The table below gives formation energy and elastic constant C33 for 8 crystals that contain aluminium, calculated with PBEsol using VASP.

```
crystal      structure  formation energy (eV/atom)  C33 (GPa)
Al4CSN2          I-42m                      -0.910     207.34
Al2CdS4            I-4                      -0.971      56.68
AlGa4P5          I-4m2                      -0.437     133.70
Al3AsP2          P-4m2                      -0.522     120.41
GaAlAs2         P4/mmm                      -0.139     161.82
Al5Co           I4/mcm                      -0.272     226.22
YAl3O6             R-3                      -3.247     320.18
Al3In2SbAs4        R3m                      -0.257     117.06
```

The highest formation energy here is that of GaAlAs2, -0.139 eV/atom, and the lowest is that of YAl3O6, -3.247 eV/atom. Knowing the elastic constant C33 of a crystal in this table tells you little about its formation energy. Averaging the formation energy over the 3 crystals that contain arsenic gives -0.306 eV/atom. The same average over the other crystals gives -1.167 eV/atom.